# Results for point defects in crystals that contain strontium: gap between filled and empty levels and maximum atomic spin moment

For each of 7 point defects in crystals that contain strontium, the workflow calculated the gap between filled and empty levels and maximum atomic spin moment with r2SCAN+D3(BJ)-ATM, using the unnamed code. The results are collected in the following table. These calculations start from structures relaxed in a preceding step with r2SCAN.

\begin{tabular}{lrrrr}
\hline
crystal & crystal structure & defect & gap between filled and empty levels (eV) & max. spin moment of an atom (μB) \\
\hline
SrRuP2O8 & C2/m & As-doped, cell of 36 atoms & 0.412 & 1.3 \\
Sr2ZrTiO6 & I4/m & Zr-on-Sr antisite, cell of 40 atoms & 0.049 & 0.5 \\
Ba2SrTi3O9 & Pm & Ba vacancy (site 1 of 2), cell of 29 atoms & 0.000 & 0.2 \\
Sr2HfSnO6 & C2/m & Sr vacancy, cell of 29 atoms & 0.000 & 0.2 \\
Sr2As & I4/mmm & Ge-doped, cell of 30 atoms & 0.000 & 0.1 \\
Ba3SrTa2O9 & P6\_3/m & N-doped, cell of 30 atoms & 1.186 & 0.7 \\
Sr2ZnMoO6 & I4/m & O vacancy (6-fold site), cell of 29 atoms & 0.200 & 0.5 \\
\hline
\end{tabular}

As a broad tendency, the crystals with a larger gap between filled and empty levels are also the ones with a larger maximum atomic spin moment, though not in every case. A counterexample appears with N-doped Ba3SrTa2O9 and As-doped SrRuP2O8: with 1.186 eV against 0.412 eV, N-doped Ba3SrTa2O9 has the larger gap between filled and empty levels, and still its maximum atomic spin moment is smaller, at 0.7 μB compared with 1.3 μB.